For 9 crystals of space group Immm we calculated the band gap and mean nearest-neighbour distance with SCAN+rVV10, using VASP, and collected the results in the table below. The mean atomic mass is included for reference. It follows from the formula and involves no calculation of the crystal.

| crystal | mean atomic mass (u) | band gap (eV) | mean nearest-neighbour distance (Å) |
|---|---|---|---|
| MgPb2S3 | 89 | 0.81 | 2.7336 |
| MgSn2S3 | 60 | 0.18 | 2.6991 |
| PdRh2 | 104 | 0.00 | 2.6723 |
| MgCd2S3 | 58 | 1.09 | 2.6516 |
| Rh2Ir | 133 | 0.00 | 2.6408 |
| Rh2Ru | 102 | 0.00 | 2.6395 |
| NiRh2 | 88 | 0.00 | 2.5649 |
| HfPb3O8 | 77 | 0.34 | 2.1000 |
| Hf3PbO8 | 73 | 1.84 | 2.0741 |

The mean atomic mass and the band gap mostly move in opposite directions: a higher mean atomic mass usually comes with a smaller band gap. Compare MgPb2S3 with MgSn2S3. Although MgPb2S3 has the higher mean atomic mass (89 u, against 60 u), its band gap of 0.81 eV is larger than the 0.18 eV of MgSn2S3.